The following table gives volume per atom and lattice parameter c for 8 crystals of the NiAs type that contain selenium. These are calculated values, obtained with VASP at the PBE+D3(BJ) level.

```
crystal  volume per atom (Å³)  c (Å)
CuSe                    16.43  5.217
AuSe                    20.70  5.728
ZnSe                    18.70  6.101
CdSe                    22.99  6.632
GaSe                    20.59  6.698
HgSe                    23.85  6.926
InSe                    25.05  7.257
BiSe                    26.77  8.393
```

Crystals whose volume per atom is larger mostly show a larger lattice parameter c as well. AuSe and ZnSe are an exception: the volume per atom of AuSe is larger (20.70 Å³ against 18.70 Å³), but its lattice parameter c of 5.728 Å is smaller than that of ZnSe (6.101 Å). Where a single element is exchanged for its heavier group neighbour, the volume per atom goes up at each step (ZnSe 18.70 Å³, CdSe 22.99 Å³, HgSe 23.85 Å³).